### Calculated minimum direct gap and surface energy of films that contain titanium

The table below lists the minimum direct gap and surface energy of 12 films that contain titanium, all calculated with r2SCAN in the unnamed code.

| crystal | crystal structure | film | minimum direct gap (eV) | surface energy (J/m²) |
|---|---|---|---|---|
| ThTi2O6(010) | C2/m | 5.7 Å | 3.369 | 1.12 |
| TiSiO4(100) | Cmmm | 15.7 Å | 1.325 | 0.91 |
| Ti3Pb2O8(110) | C2/m | 16.0 Å | 2.504 | 0.61 |
| TiGeO4(010) | Cmmm | 6.4 Å | 2.249 | 0.85 |
| SrCaTi2O6(100) | I-42m | 10.8 Å | 3.014 | 1.10 |
| TiZnO3(010) | Pna2_1 | 5.1 Å | 3.417 | 1.22 |
| K2TiF6(10-10) | P-3m1 | 4.9 Å | 5.434 | 0.27 |
| TiO2(101) | I4_1/amd | 7.0 Å | 3.668 | 0.60 |
| Sr2ZrTiO6(100) | I4/m | 11.4 Å | 3.435 | 1.19 |
| MgTiO3(11-20) | R3c | 7.6 Å | 3.508 | 1.55 |
| Sc2TiSiO7(010) | Cm | 13.0 Å | 4.288 | 1.39 |
| TiS2(110) | Pca2_1 | 12.7 Å | 0.760 | 0.35 |

No crystal in the table exceeds the surface energy of MgTiO3(11-20), at 1.55 J/m², and none falls below that of K2TiF6(10-10), at 0.27 J/m². In this table, minimum direct gap and surface energy show no clear connection.